This table covers 12 crystals of space group P4/mmm that contain sulfur. It shows the Poisson's ratio and elastic constant C12 of each. The values were computed with SevenNet-l3i5, using SevenNet 0.13.0.

```
crystal    Poisson's ratio  C12 (GPa)
Eu2TeS                0.23      31.84
GePbSeS               0.27      62.47
SnPb3Te3S             0.28      40.76
Ca2ZnCdS4             0.28      37.83
MgPbSeS               0.28      54.34
Pb2TeS                0.29      42.19
CdPbSeS               0.30      52.10
LaFeSO2               0.31     153.47
K2TaNbS6              0.31      39.14
NbSF2                 0.32       2.28
RbLaZr2S6             0.32      34.40
TlBiSeS               0.36      51.70
```

The Poisson's ratio ranges from 0.23 to 0.36. The low end is Eu2TeS. The high end is TlBiSeS. In this table, the Poisson's ratio and the elastic constant C12 show no clear relation.